We calculate Fermi velocity, shear modulus, density of states near the Fermi level and band gap for 6 crystals that contain antimony with LDA, using VASP, and list them below.

```
crystal                mean Fermi velocity (×10⁵ m/s)  shear modulus (GPa)  DOS within 0.2 eV of the Fermi level (states/eV per atom)  band gap (eV)
ScSb (rock salt)                                6.947                   40                                                       0.19          0.000
MgPtSb (half-Heusler)                           8.167                   39                                                       0.40          0.000
CoAgSb2 (P-3m1)                                 4.735                   40                                                       0.64          0.000
Li2PdSb (F-43m)                                 8.345                   34                                                       0.30          0.000
MgNiSb (half-Heusler)                           7.114                   52                                                       0.45          0.000
AlBSbN (R3m)                                    5.349                   60                                                       0.16          0.000
```

At the top in shear modulus stands AlBSbN with 60 GPa, at the bottom Li2PdSb with 34 GPa. A higher Fermi velocity mostly comes with a lower shear modulus. Compare MgNiSb with CoAgSb2: the Fermi velocity of MgNiSb is higher at 7.114 ×10⁵ m/s (against 4.735 ×10⁵ m/s), but its shear modulus of 52 GPa is higher than the 40 GPa of CoAgSb2.